## Data on change in volume per atom, substitution energy and distance to the site's neighbours for lead-doped crystals

This table contains calculated change in volume per atom, substitution energy and distance to the site's neighbours for 9 lead-doped crystals. Method: PET-MAD-S 1.6. Program: UPET 0.3.1.

```
crystal     crystal structure                      defect  change in volume (%)  substitution energy (eV)  mean distance to neighbours (Å)
NbMoN2               P6_3/mmc  Pb-doped, cell of 32 atoms                  3.33                      5.10                            2.498
Al5Mo                    R-3c  Pb-doped, cell of 36 atoms                  2.50                      2.56                            2.878
CuAuSn2                 P-6m2  Pb-doped, cell of 32 atoms                  0.74                      0.15                            2.949
Au5Sb                     R32  Pb-doped, cell of 24 atoms                  0.71                     -0.21                            3.042
HfTa2Nb3N6               Amm2  Pb-doped, cell of 24 atoms                  4.54                      5.65                            2.448
MgAl3                    Cmmm  Pb-doped, cell of 32 atoms                  2.84                      0.69                            3.031
In2Ag3Sn               P4/mmm  Pb-doped, cell of 24 atoms                  1.57                      0.37                            3.137
TaNbC2                   Pmma  Pb-doped, cell of 32 atoms                  2.23                      7.13                            2.388
ZrHfTiN3                 P3m1  Pb-doped, cell of 24 atoms                  3.73                      6.85                            2.426
```

Pb-doped Au5Sb has the lowest substitution energy in the table, at -0.21 eV. The highest substitution energy, 7.13 eV, is found for Pb-doped TaNbC2. Where the distance to the site's neighbours is larger, the substitution energy is mostly lower. An exception is Pb-doped MgAl3: its distance to the site's neighbours is larger than that of Pb-doped CuAuSn2 (3.031 Å against 2.949 Å), but its substitution energy is higher (0.69 eV against 0.15 eV). Mean substitution energy: 5.96 eV for the 3 crystals that contain niobium, 1.73 eV for the rest.